The table below gives the shear modulus, maximum zone-centre phonon frequency without LO shift and bulk modulus of 13 crystals of three elements. All values were calculated with PET-OMat-S in UPET 0.3.1.

```
crystal,structure,shear modulus (GPa),"max. phonon at Γ, no LO shift (cm⁻¹)",bulk modulus (GPa)
RbTaBr3,P6_3/mmc,7.31,188.73,16
Ni2BiBr,P-4m2,10.75,220.04,53
AlGaAu,half-Heusler,13.87,207.46,84
MgAgP,P-62m,18.85,280.55,79
InNi9Sn2,P-6m2,21.29,250.64,121
Co2Cu2Ag,R3m,51.15,255.83,142
Si7Ge2C,R3m,54.59,729.57,87
ZrHfSi3,Cc,55.51,370.56,132
VMnAs2,P-3m1,56.63,267.61,103
TaNbW2,P4mm,70.48,229.96,228
FeNi6Pd,P4/mmm,86.34,277.18,187
ZrTaSi4,F222,109.34,398.44,150
Ta3Al3C5,P6_3/mmc,127.58,864.09,209
```

The maximum zone-centre phonon frequency without LO shift ranges from 188.73 cm⁻¹ for RbTaBr3 to 864.09 cm⁻¹ for Ta3Al3C5. There is a tendency for the maximum zone-centre phonon frequency without LO shift to be higher when the shear modulus is higher. One exception is TaNbW2. Its shear modulus is higher than that of MgAgP (70.48 GPa against 18.85 GPa), and still its maximum zone-centre phonon frequency without LO shift, at 229.96 cm⁻¹, is lower than that of MgAgP, at 280.55 cm⁻¹. Likewise, FeNi6Pd does not follow the tendency when set beside Si7Ge2C. Although FeNi6Pd has a higher shear modulus than Si7Ge2C (86.34 GPa and 54.59 GPa), its maximum zone-centre phonon frequency without LO shift is lower, at 277.18 cm⁻¹ against 729.57 cm⁻¹ for Si7Ge2C.